**Defect formation energy and gap between filled and empty levels of point defects in crystals that contain lead: calculated values**

For each of 16 point defects in crystals that contain lead, the table gives the defect formation energy and gap between filled and empty levels as calculated with r2SCAN in VASP 6.6.1.

| crystal | crystal structure | defect | defect formation energy (eV) | gap between filled and empty levels (eV) |
|---|---|---|---|---|
| PbSb2O6 | P-31m | Sb vacancy, cell of 26 atoms | 12.554 | 0.00 |
| Ba3Sn2PbO9 | P-3m1 | Ba vacancy (site 2 of 2), cell of 29 atoms | 10.227 | 0.00 |
| Al2SnPbO6 | R3 | Sn vacancy, cell of 39 atoms | 5.097 | 0.39 |
| PbCl2 | fluorite | Cl vacancy, cell of 23 atoms | 3.619 | 0.11 |
| CaMo2PbO8 | I-4 | Cu interstitial, cell of 25 atoms | 3.131 | 0.08 |
| SnPb5Se2S4 | Cmmm | S-on-Pb antisite (site 3 of 3), cell of 24 atoms | 3.078 | 0.00 |
| PbSb2S3O3 | Cm | O vacancy (site 1 of 2), cell of 26 atoms | 3.039 | 1.13 |
| MgPb3S4 | R-3m | Pb vacancy (site 1 of 2), cell of 31 atoms | 2.528 | 0.00 |
| Sn3Pb3Se5S | P3m1 | Sn-on-Se antisite (site 2 of 5), cell of 36 atoms | 2.435 | 0.00 |
| Pb2TeS | R-3m | Te vacancy, cell of 27 atoms | 2.428 | 0.39 |
| Pb4TeS3 | Amm2 | Pb vacancy (site 1 of 3), cell of 31 atoms | 2.427 | 0.00 |
| MoPbO4 | I4_1/a | Mo interstitial, cell of 25 atoms | 2.320 | 1.04 |
| Ni3Pb2S2 | R-3m | Pb vacancy (6-fold site), cell of 27 atoms | 1.611 | 0.00 |
| CdPbAs2 | I-42d | As vacancy, cell of 31 atoms | 0.570 | 0.00 |
| SnPb4Se3S2 | R-3m | O interstitial, cell of 31 atoms | -0.420 | 0.35 |
| Ba2TiPbO6 | P4mm | F interstitial, cell of 31 atoms | -0.423 | 0.00 |

Across the table, the defect formation energy and the gap between filled and empty levels vary without a clear pattern between them. In this set, the Sb vacancy in PbSb2O6 has the highest defect formation energy and the F interstitial in Ba2TiPbO6 the lowest defect formation energy, with values of 12.554 eV and -0.423 eV. The 7 crystals that contain oxygen have a mean defect formation energy of 5.135 eV, the others a mean of 2.031 eV.

The defects carry no charge, and each energy is for exchange of atoms with the pure elements.